The following table summarises calculated elastic constant C12 and maximum zone-centre phonon frequency without LO shift for 14 crystals of space group I4mm that contain platinum, obtained with MACE-MPA-0 in MACE.

\begin{tabular}{lrr}
\hline
crystal & C12 (GPa) & max. phonon at Γ, no LO shift (cm⁻¹) \\
\hline
ScNiPtSi2 & 109.7 & 355.75 \\
CoPtRuSi6 & 117.6 & 340.69 \\
CoPt3Si4 & 130.8 & 365.40 \\
Pt4SiGe3 & 116.2 & 341.12 \\
LuNiPtSi2 & 120.2 & 350.55 \\
NiPt3Si4 & 126.6 & 372.29 \\
YZnPt & 66.7 & 199.50 \\
Al2NiPtRu & 187.3 & 333.39 \\
CoNiPtSi6 & 110.5 & 345.50 \\
CoCuPt & 86.4 & 226.56 \\
Pt3IrSi4 & 131.1 & 360.25 \\
SmNiPtSi2 & 69.6 & 321.04 \\
FeCoPt & 77.5 & 209.99 \\
CoPdPt & 107.0 & 214.99 \\
\hline
\end{tabular}

The maximum zone-centre phonon frequency without LO shift ranges from 199.50 cm⁻¹ for YZnPt to 372.29 cm⁻¹ for NiPt3Si4. Sorting the crystals by elastic constant C12 reveals a general tendency for the maximum zone-centre phonon frequency without LO shift to be higher where the elastic constant C12 is higher. The trend does not hold for every pair. For Al2NiPtRu the elastic constant C12 is 187.3 GPa, higher than the 109.7 GPa of ScNiPtSi2, but the maximum zone-centre phonon frequency without LO shift of Al2NiPtRu is 333.39 cm⁻¹, which is lower than the 355.75 cm⁻¹ found for ScNiPtSi2.